**Calculated minimum optical phonon frequency, Debye temperature and mean nearest-neighbour distance of crystals with the spinel structure**

Calculated values of minimum optical phonon frequency, Debye temperature and mean nearest-neighbour distance are given below for 7 crystals with the spinel structure. All calculations were performed with PET-OMat-S in UPET.

```json
[
  {"crystal": "Ni2AgTe4", "min. optical phonon at Γ (cm⁻¹)": 59.5, "elastic Debye temperature (K)": 189.64, "mean nearest-neighbour distance (Å)": 2.629},
  {"crystal": "TiNi2O4", "min. optical phonon at Γ (cm⁻¹)": 152.6, "elastic Debye temperature (K)": 578.91, "mean nearest-neighbour distance (Å)": 1.919},
  {"crystal": "Cr2NiSe4", "min. optical phonon at Γ (cm⁻¹)": 86.9, "elastic Debye temperature (K)": 219.83, "mean nearest-neighbour distance (Å)": 2.383},
  {"crystal": "Ga2FeO4", "min. optical phonon at Γ (cm⁻¹)": 125.6, "elastic Debye temperature (K)": 509.53, "mean nearest-neighbour distance (Å)": 2.030},
  {"crystal": "ZnCr2Te4", "min. optical phonon at Γ (cm⁻¹)": 64.1, "elastic Debye temperature (K)": 211.96, "mean nearest-neighbour distance (Å)": 2.702},
  {"crystal": "Sc2FeSe4", "min. optical phonon at Γ (cm⁻¹)": 58.2, "elastic Debye temperature (K)": 216.15, "mean nearest-neighbour distance (Å)": 2.531},
  {"crystal": "AlCd2O4", "min. optical phonon at Γ (cm⁻¹)": 65.4, "elastic Debye temperature (K)": 333.84, "mean nearest-neighbour distance (Å)": 1.958}
]
```

Of the listed crystals, ZnCr2Te4 has the largest mean nearest-neighbour distance, at 2.702 Å, and TiNi2O4 the smallest, at 1.919 Å. In general, the mean nearest-neighbour distance is smaller where the Debye temperature is higher. One exception is given by Ga2FeO4 and AlCd2O4, with values of Debye temperature of 509.53 K and 333.84 K and values of mean nearest-neighbour distance of 2.030 Å and 1.958 Å. Here the crystal with the higher Debye temperature, Ga2FeO4, has the larger mean nearest-neighbour distance.